## Calculated band gaps for a set of crystals of space group R3m

For 11 crystals of space group R3m, the band gaps listed in the table are results of calculations carried out with VASP at the r2SCAN+rVV10 level. Structural relaxation preceded the calculations and was performed with r2SCAN+D3(BJ). Only the mean atomic mass is independent of the calculations, being determined by the formula alone.

\begin{tabular}{lrr}
\hline
crystal & mean atomic mass (u) & band gap (eV) \\
\hline
PtTeS & 118 & 0.00 \\
TaTeS & 114 & 0.00 \\
ZnHgSe2 & 106 & 0.21 \\
Sb2TeSe2 & 106 & 0.52 \\
GaSbTe2Se & 105 & 0.00 \\
GaSbTeSe2 & 95 & 0.18 \\
ScAsTeSe2 & 81 & 0.45 \\
SnSeS & 77 & 0.34 \\
ZrSeS & 67 & 0.38 \\
TaNb3S8 & 60 & 0.00 \\
NbS2 & 52 & 0.00 \\
\hline
\end{tabular}

Across the table, the mean atomic mass and the band gap appear largely unrelated. For the 7 crystals that contain selenium, the mean band gap comes to 0.30 eV, and for the remaining crystals to 0.00 eV. ZnHgSe2 and GaSbTe2Se have nearly the same mean atomic mass, 106 u and 105 u, but clearly different band gaps, 0.21 eV and 0.00 eV. Calculations of this kind do not show whether all of these crystals can be made, and some of them exist only on paper.